Below are defect formation energy and outward shift of the neighbours for 9 point defects in crystals that contain oxygen. These are calculated values, obtained with vdW-DF-cx in SIESTA 5.4.2.

| crystal | crystal structure | defect | defect formation energy (eV) | mean outward shift of neighbours (Å) |
|---|---|---|---|---|
| NiO | P4_2/mmc | O vacancy, cell of 31 atoms | 3.596 | -0.1 |
| NiSnCl2O2 | Pmm2 | Ni vacancy, cell of 23 atoms | 1.336 | 0.2 |
| Ba2TiPbO6 | Fm-3m | Pb-on-Ba antisite, cell of 30 atoms | 4.712 | 0.0 |
| ZrTi2Pb3O9 | Pm | Pb vacancy (8-fold site), cell of 29 atoms | 4.563 | 0.2 |
| Sn3PbO8 | Cmmm | Sn vacancy (site 1 of 2), cell of 23 atoms | 11.567 | 0.0 |
| LiCu3O2 | R-3m | Li vacancy, cell of 23 atoms | 2.813 | -0.2 |
| Li8PbO6 | R-3 | O vacancy, cell of 29 atoms | 3.562 | 0.2 |
| MgZn2O3 | I-4m2 | O vacancy (next to 2 Mg and 2 Zn), cell of 29 atoms | 5.252 | -0.1 |
| KCaCO3F | P-6m2 | K vacancy, cell of 27 atoms | 5.099 | 0.1 |

The Sn vacancy in Sn3PbO8 and the Ni vacancy in NiSnCl2O2 mark the two ends of the defect formation energy range. The value is 11.567 eV for the Sn vacancy in Sn3PbO8 and 1.336 eV for the Ni vacancy in NiSnCl2O2. No clear link between the outward shift of the neighbours and the defect formation energy is seen here. Mean defect formation energy: 6.101 eV for the 4 crystals that contain lead, 3.619 eV for the rest. The defects are neutral. Their energies are for atoms exchanged with the pure elements.